# Computed longitudinal speed of sound and Debye temperature across crystals that contain manganese

The table lists the longitudinal speed of sound and Debye temperature of 17 crystals that contain manganese, calculated with SevenNet-0 in SevenNet 0.13.0.

```
crystal               longitudinal speed of sound (km/s)  elastic Debye temperature (K)
MnCdSeS (Cm)                                        3.79                            185
MnFeCoNi5 (Pmmm)                                    5.16                            387
MnNi5CuPt (Pmmm)                                    4.77                            321
MnCoNi5Cu (Pmmm)                                    4.95                            359
CaMnS2 (R3m)                                        4.90                            248
MnCo2Pd5 (Cmmm)                                     4.08                            261
Ti2MnNi3O8 (R-3m)                                   6.69                            496
Ti4V4Mn4Fe3Co (I4mm)                                5.67                            247
ZrHfMn4 (P6_3mc)                                    4.59                            214
MnFe6 (C2/m)                                        4.94                            387
MnCo2Ni (P3m1)                                      6.24                            460
MnFeCo3Ni3 (R-3m)                                   4.69                            347
MnFeCoPt (Pmmm)                                     4.87                            331
MnZn4S5 (P6_3mc)                                    5.06                            309
MnCo6Pt (P4/mmm)                                    4.69                            331
MnFeB2 (Amm2)                                       7.19                            601
MnInNi2 (P4_2/mmc)                                  4.41                            246
```

The longitudinal speed of sound and the Debye temperature mostly rise together across the table. Ti4V4Mn4Fe3Co and MnFeCo3Ni3 run against this tendency: Ti4V4Mn4Fe3Co has the higher longitudinal speed of sound (5.67 km/s against 4.69 km/s), yet its Debye temperature is lower, 247 K against 347 K. Calculations of this kind do not show whether all of these crystals can be made. Some exist only on paper.